The table lists the Young's modulus, mean nearest-neighbour distance and maximum zone-centre phonon frequency without LO shift of 18 crystals of three elements, calculated with MACE-MPA-0 in MACE.

```
crystal            Young's modulus (GPa)  mean nearest-neighbour distance (Å)  max. phonon at Γ, no LO shift (cm⁻¹)
In2NiCu (P2/m)                     101.0                                2.642                                 215.1
MnZnO2 (I4_1/amd)                  156.2                                2.160                                 406.1
HfTiS4 (Cmmm)                       77.6                                2.445                                 380.2
CoIr2Ru (C2/m)                     480.6                                2.659                                 198.6
Zn4Al7Ga (R3m)                      61.4                                2.582                                 250.6
Ta2Al5Ru (P4/mmm)                  159.2                                2.689                                 355.6
Fe7NiPt8 (Cmmm)                    223.7                                2.686                                 241.0
NiRuMo (C2/m)                      175.2                                2.552                                 198.6
CuSnO2 (I4mm)                       84.7                                2.116                                 465.8
ZrVC2 (R3m)                        141.5                                1.968                                 635.2
In4AuPt (R-3m)                      60.7                                2.805                                 132.2
Mn2TeSe (P3m1)                      36.8                                2.619                                 199.4
Ga2Cu3Ag3 (P-6m2)                   76.1                                2.722                                 194.9
Y2ZnO4 (R3m)                       117.6                                2.124                                 576.1
Mg5Zn2O7 (C2/m)                    241.6                                2.118                                 545.6
MnCrO4 (Cmmm)                      234.7                                1.924                                 637.5
TaCrC2 (P-6m2)                     117.6                                2.040                                 676.5
ZrFeH2 (Cmmm)                      140.9                                1.960                                1413.7
```

For most pairs of crystals in the table, the one with the higher maximum zone-centre phonon frequency without LO shift has the smaller mean nearest-neighbour distance. Although the maximum zone-centre phonon frequency without LO shift of Ta2Al5Ru (355.6 cm⁻¹) is higher than that of NiRuMo (198.6 cm⁻¹), the mean nearest-neighbour distance of Ta2Al5Ru (2.689 Å) is larger than that of NiRuMo (2.552 Å). With 1413.7 cm⁻¹, the maximum zone-centre phonon frequency without LO shift of ZrFeH2 is the highest in the set. With 132.2 cm⁻¹, that of In4AuPt is the lowest.